Crystals of space group Cm that contain arsenic compared by maximum zone-centre phonon frequency without LO shift, band gap and minimum optical phonon frequency

We calculated the maximum zone-centre phonon frequency without LO shift, band gap and minimum optical phonon frequency of 6 crystals of space group Cm that contain arsenic with PBEsol. The calculations used VASP 6.6.1. The table gives the results.

| crystal | max. phonon at Γ, no LO shift (cm⁻¹) | band gap (eV) | min. optical phonon at Γ (cm⁻¹) |
|---|---|---|---|
| In6Sb2AsP3 | 299 | 0.0 | 41.23 |
| Al4As2PN | 594 | 0.2 | 72.21 |
| Ca2Si2As3Br3 | 391 | 0.0 | -57.06 |
| AlGa3Bi2As2 | 341 | 0.0 | 31.90 |
| Al6SbAsP4 | 435 | 1.0 | 75.33 |
| B3SbAsP | 763 | 0.6 | 145.33 |

The band gap largely follows the minimum optical phonon frequency. Crystals with a higher minimum optical phonon frequency mostly show a larger band gap. An exception is B3SbAsP. Its minimum optical phonon frequency of 145.33 cm⁻¹ is higher than the 75.33 cm⁻¹ of Al6SbAsP4. Its band gap of 0.6 eV is smaller than the 1.0 eV of Al6SbAsP4. The 3 crystals that contain antimony have a mean band gap of 0.5 eV. The others have a mean of 0.1 eV. PBEsol usually underestimates band gaps compared with measurement. In the phonon table, a negative frequency represents an imaginary one. An imaginary frequency implies that the structure is unstable in this form. Some of these crystals exist only on paper. The calculations do not show whether all of them can be made.